**Films that contain iodine: band gap, electron affinity and ionisation energy**

We calculated the band gap, electron affinity and ionisation energy of 8 films that contain iodine. The method was PBE0@PBE. The program was GPAW 26.7.0. The results are collected in the table below. The crystal structures were relaxed before these calculations. This was done with another method, PBE.

```
crystal          crystal structure                   film  band gap (eV)  electron affinity (eV)  ionisation energy (eV)
KIO4(001)                   I4_1/a                  9.7 Å          5.376                   4.167                     9.5
SrI2(001)                     Pnma                 17.0 Å          4.623                   2.410                     7.0
CsMgICl2(11-20)                  –  7 Å, I at the surface          5.150                   1.921                     7.1
AgBiAsI(11-20)                P3m1                  8.5 Å          1.700                   4.151                     5.9
TlI(110)                 rock salt                 10.1 Å          4.038                   2.300                     6.3
KI(110)                  CsCl type                  9.2 Å          4.617                   1.447                     6.1
Tl3ICl2(11-20)               P-6m2                  6.9 Å          3.955                   2.412                     6.4
Cs2SnI6(111)                 Fm-3m                  7.0 Å          2.190                   4.669                     6.9
```

The ionisation energy and the band gap tend to move together. Where the ionisation energy is higher, the band gap is usually larger too. A few crystals may not follow this. Take Cs2SnI6(111) and KI(110) as a counterexample. Their ionisation energy values are 6.9 eV and 6.1 eV. Their band gap values are 2.190 eV and 4.617 eV. So Cs2SnI6(111) has the higher ionisation energy, but its band gap is smaller.